The calculations covered 8 point defects in crystals that contain sulfur. They were done in GPAW with PBE+D3(BJ). The table records the defect formation energy and outward shift of the neighbours for each.

```
crystal   crystal structure                                                                defect  defect formation energy (eV)  mean outward shift of neighbours (Å)
BiSI                   Pnma                                    I-on-Bi antisite, cell of 24 atoms                           2.5                                  0.15
Al8Se5S3               P3m1                            Al vacancy (site 5 of 8), cell of 47 atoms                           2.6                                 -0.67
NbS2               P6_3/mmc                                           S vacancy, cell of 23 atoms                           2.7                                  0.15
WMoSeS3                P3m1                                          Se vacancy, cell of 23 atoms                           2.8                                 -0.04
ReMo3S8                Pmm2                             S vacancy (site 3 of 4), cell of 23 atoms                           3.2                                 -0.02
TaMoS4                P-3m1                                    S-on-Mo antisite, cell of 36 atoms                           5.9                                  0.09
WMoS4                 P-6m2  Mo vacancy, +2% biaxial strain in the (0001) plane, cell of 23 atoms                           6.9                                  0.02
Hf3Se2S4              P-3m1                            Hf vacancy (next to 6 S), cell of 35 atoms                           8.9                                  0.00
```

We looked for a link between defect formation energy and outward shift of the neighbours. The table showed none that was clear. The defect formation energy ranged from 2.5 eV for the I-on-Bi antisite in BiSI to 8.9 eV for the Hf vacancy in Hf3Se2S4.

The defects were neutral. Their energies were taken for atoms exchanged with the pure elements.